Table of Young's modulus, bulk modulus and transverse speed of sound for crystals of space group I4mm

The following 16 crystals of space group I4mm were calculated with PET-OMAD-S, using UPET 0.3.1. For each crystal the table shows the Young's modulus, bulk modulus and transverse speed of sound.

```
crystal        Young's modulus (GPa)  bulk modulus (GPa)  transverse speed of sound (km/s)
LaGa3Pt                           81                  91                              1.80
Zr2VCN2                          352                 238                              4.53
ZrHf2C2N                         398                 234                              3.84
Nb2VCN2                          388                 285                              4.49
Hf2TiNb2N5                       378                 274                              3.81
ZrHf3Si4Se2S2                    196                 125                              3.18
VSiGe                            277                 158                              4.27
AlIn6As2P5                        74                  65                              2.20
Ti3NbGe2                         144                 137                              2.86
Zr4Ag4Si3Ge5                     164                 117                              2.93
TaNbVC3                          413                 287                              4.13
BaGa3Pt                           70                  67                              1.78
TiAlCu                           151                 119                              3.29
SrAuGe3                           63                  70                              1.72
Zr3HfSi4Se2S2                    190                 120                              3.49
Zr2Hf2Si4Se3S                    187                 117                              3.22
```

The Young's modulus and the bulk modulus tend to go together in this table: a higher Young's modulus usually comes with a higher bulk modulus. Compare Zr2Hf2Si4Se3S with Ti3NbGe2. Although Zr2Hf2Si4Se3S has the higher Young's modulus (187 GPa versus 144 GPa), its bulk modulus of 117 GPa is lower than the 137 GPa of Ti3NbGe2. Of the crystals in the table, 4 contain carbon. Their mean bulk modulus is 261 GPa, while the others average 122 GPa. The bulk modulus ranges from 65 GPa for AlIn6As2P5 to 287 GPa for TaNbVC3.